The table lists the mean nearest-neighbour distance and density of 13 crystals of three elements, as calculated at the optB88-vdW level with SIESTA 5.4.2. The mean atomic mass is not a result of the calculations but follows directly from the chemical formula.

| crystal | structure | mean atomic mass (u) | mean nearest-neighbour distance (Å) | density (g/cm³) |
|---|---|---|---|---|
| ZnBeO2 | Pmn2_1 | 27 | 1.74 | 4.712 |
| In2Si2O7 | C2/m | 36 | 1.74 | 4.838 |
| Ti3GeO8 | Cm | 29 | 1.86 | 3.962 |
| Cr3Fe2O8 | R3m | 30 | 1.91 | 4.731 |
| TiGa2O5 | C2/c | 33 | 1.93 | 5.260 |
| ScAlO3 | R32 | 24 | 1.97 | 3.859 |
| CaIrO3 | Cmcm | 56 | 2.09 | 8.060 |
| Li5NCl2 | R-3m | 15 | 2.21 | 1.777 |
| SrHfO3 | cubic perovskite | 63 | 2.24 | 7.388 |
| GaInSe2 | P-6m2 | 86 | 2.59 | 5.076 |
| Al2PtIr | Heusler | 110 | 2.66 | 12.653 |
| PtTeSe | P3m1 | 134 | 2.66 | 9.259 |
| CaCdSn2 | P4/mmm | 97 | 3.31 | 6.177 |

A tendency is observed for the density to be higher where the mean atomic mass is higher. GaInSe2 goes against this: its mean atomic mass is higher than that of CaIrO3 (86 u against 56 u), yet its density is lower (5.076 g/cm³ against 8.060 g/cm³).

That GaInSe2 is less dense than CaIrO3 while having heavier atoms is accounted for by the volume per atom alone. It is 28.007 Å³ for GaInSe2 and 11.549 Å³ for CaIrO3, and density is the mean atomic mass divided by this volume. The extremes of the density are given by Al2PtIr with 12.653 g/cm³ at the upper end and by Li5NCl2 with 1.777 g/cm³ at the lower end.